The following table holds 7 films that contain copper. For each of them the work function, density of states near the Fermi level and mean nearest-neighbour distance were calculated with LDA, and the program used was VASP.

```
crystal	crystal structure	film	work function (eV)	DOS within 0.2 eV of the Fermi level (states/eV per atom)	mean nearest-neighbour distance (Å)
Al5Cu(001)	P2/m	6.7 Å	4.2	0.52	2.7088
Cu2Au3(111)	–	12 Å, Cu at the surface	4.9	0.31	2.6357
Cu3PdAs2(001)	P-4m2	5.9 Å	5.1	0.70	2.5775
NiCuRu2(100)	–	8 Å, Cu at the surface	5.1	1.09	2.4988
Ni3CuPt2(001)	P2/m	6.2 Å	5.8	2.18	2.4906
NiCu(10-10)	R-3m	3.5 Å	5.2	1.42	2.3529
CuO(101)	P4_2/mmc	10.0 Å	5.7	0.59	1.8535
```

- The work function is largest for Ni3CuPt2(001), at 5.8 eV, and smallest for Al5Cu(001), at 4.2 eV.
- In most of the table, the mean nearest-neighbour distance falls as the work function rises, so that a larger work function tends to come with a smaller mean nearest-neighbour distance.
- Ni3CuPt2(001) and NiCu(10-10) go against the tendency. Although the work function of Ni3CuPt2(001) is larger (5.8 eV versus 5.2 eV), its mean nearest-neighbour distance is larger than that of NiCu(10-10) (2.4906 Å versus 2.3529 Å).